Point defects in crystals that contain germanium: change in volume per atom, distance to the site's neighbours and density of states near the Fermi level

The following table brings together 16 point defects in crystals that contain germanium, with change in volume per atom, distance to the site's neighbours and density of states near the Fermi level for each, as calculated with PBEsol in the program GPAW.

```json
[
  {"crystal": "W3Si5Ge", "crystal structure": "Cm", "defect": "As-doped, cell of 27 atoms", "change in volume (%)": 0.854, "mean distance to neighbours (Å)": 2.66, "DOS within 0.4 eV of the Fermi level (states/eV per atom)": 0.2},
  {"crystal": "Pd2SiGe", "crystal structure": "P2_1/m", "defect": "25% Zn", "change in volume (%)": -0.135, "mean distance to neighbours (Å)": 2.64, "DOS within 0.4 eV of the Fermi level (states/eV per atom)": 0.2},
  {"crystal": "Si2GeSnC2", "crystal structure": "P3m1", "defect": "25% As", "change in volume (%)": -1.405, "mean distance to neighbours (Å)": 2.05, "DOS within 0.4 eV of the Fermi level (states/eV per atom)": 0.2},
  {"crystal": "LiTlGe", "crystal structure": "P6_3mc", "defect": "12.5% Sn", "change in volume (%)": 0.489, "mean distance to neighbours (Å)": 3.05, "DOS within 0.4 eV of the Fermi level (states/eV per atom)": 0.3},
  {"crystal": "Mo4Si3Ge5", "crystal structure": "Pm", "defect": "20% As", "change in volume (%)": 0.386, "mean distance to neighbours (Å)": 2.77, "DOS within 0.4 eV of the Fermi level (states/eV per atom)": 0.2},
  {"crystal": "Si2GeC", "crystal structure": "Pmn2_1", "defect": "12.5% Al", "change in volume (%)": 1.122, "mean distance to neighbours (Å)": 2.04, "DOS within 0.4 eV of the Fermi level (states/eV per atom)": 0.1},
  {"crystal": "Ge", "crystal structure": "R-3", "defect": "3.12% Sn", "change in volume (%)": 1.378, "mean distance to neighbours (Å)": 2.65, "DOS within 0.4 eV of the Fermi level (states/eV per atom)": 0.2},
  {"crystal": "TiWSi2Ge2", "crystal structure": "F222", "defect": "25% V", "change in volume (%)": -0.780, "mean distance to neighbours (Å)": 2.84, "DOS within 0.4 eV of the Fermi level (states/eV per atom)": 0.4},
  {"crystal": "SrPd2Ge2", "crystal structure": "I4/mmm", "defect": "Ta-doped, cell of 25 atoms", "change in volume (%)": -4.098, "mean distance to neighbours (Å)": 3.35, "DOS within 0.4 eV of the Fermi level (states/eV per atom)": 0.5},
  {"crystal": "CaGe2", "crystal structure": "P6_3mc", "defect": "Zn-doped, cell of 24 atoms", "change in volume (%)": 0.181, "mean distance to neighbours (Å)": 2.41, "DOS within 0.4 eV of the Fermi level (states/eV per atom)": 0.1},
  {"crystal": "Ge4Sn", "crystal structure": "Imm2", "defect": "6.25% As", "change in volume (%)": 1.248, "mean distance to neighbours (Å)": 2.52, "DOS within 0.4 eV of the Fermi level (states/eV per atom)": 0.2},
  {"crystal": "Si3Ge2C", "crystal structure": "Imm2", "defect": "10% P", "change in volume (%)": -0.920, "mean distance to neighbours (Å)": 2.32, "DOS within 0.4 eV of the Fermi level (states/eV per atom)": 0.1},
  {"crystal": "Si7Ge", "crystal structure": "R3", "defect": "As-doped, cell of 32 atoms", "change in volume (%)": -0.103, "mean distance to neighbours (Å)": 2.44, "DOS within 0.4 eV of the Fermi level (states/eV per atom)": 0.2},
  {"crystal": "Si4GeSn2C5", "crystal structure": "P3m1", "defect": "25% Bi", "change in volume (%)": 16.879, "mean distance to neighbours (Å)": 2.25, "DOS within 0.4 eV of the Fermi level (states/eV per atom)": 0.1},
  {"crystal": "BaHfGe2Cl", "crystal structure": "Cc", "defect": "12.5% Sn", "change in volume (%)": 1.633, "mean distance to neighbours (Å)": 2.84, "DOS within 0.4 eV of the Fermi level (states/eV per atom)": 0.4},
  {"crystal": "CaGaGe", "crystal structure": "P6_3/mmc", "defect": "Al-doped, cell of 36 atoms", "change in volume (%)": 0.591, "mean distance to neighbours (Å)": 2.51, "DOS within 0.4 eV of the Fermi level (states/eV per atom)": 0.2}
]
```

The largest distance to the site's neighbours in the table belongs to Ta-doped SrPd2Ge2, at 3.35 Å, while Si2GeC with 12.5% Al sits at the other end with 2.04 Å. In most cases, the crystals with the higher density of states near the Fermi level are also the ones with the larger distance to the site's neighbours. The trend does not always hold. Si2GeSnC2 with 25% As has a higher density of states near the Fermi level than Zn-doped CaGe2 (0.2 states/eV per atom against 0.1 states/eV per atom), yet its distance to the site's neighbours is smaller: 2.05 Å compared with 2.41 Å. Taken as a group, the 4 crystals that contain carbon reach an average distance to the site's neighbours of 2.17 Å, whereas the rest average 2.72 Å.